**Density and mean nearest-neighbour distance for a set of crystals of space group P3m1**

For 13 crystals of space group P3m1, the density and mean nearest-neighbour distance were calculated with revPBE+D3(BJ), using VASP, and are collected in the table below. Of the listed quantities, the mean atomic mass is the one that does not depend on the calculations, since the formula determines it.

```
crystal      mean atomic mass (u)  density (g/cm³)  mean nearest-neighbour distance (Å)
Li2BrCl                        32              2.5                                 2.36
MgZn5O6                        37              5.1                                 1.99
CaZn5O6                        39              4.9                                 2.00
CaGaGeH                        46              4.5                                 2.08
BaAlSiH                        48              4.0                                 2.13
SrGaGeH                        58              5.1                                 2.12
Al2GaAs3                       58              4.3                                 2.44
SiGe3                          61              4.6                                 2.42
Al2Ga3InAs6                    69              4.9                                 2.46
Ge3Sn                          84              5.4                                 2.54
Al2Ga3InSb6                    92              5.2                                 2.66
Ge3Pb                         106              6.4                                 2.57
Bi2TeSe                       156              8.5                                 3.01
```

The mean nearest-neighbour distance mostly follows the mean atomic mass: crystals with a higher mean atomic mass generally show a larger mean nearest-neighbour distance. An exception can be seen in CaGaGeH and Li2BrCl. With a mean atomic mass of 46 u against 32 u, CaGaGeH has the higher mean atomic mass, and still its mean nearest-neighbour distance is smaller: 2.08 Å against 2.36 Å for Li2BrCl. No crystal in the table has a mean nearest-neighbour distance above that of Bi2TeSe, which is 3.01 Å, and none has one below that of MgZn5O6, which is 1.99 Å.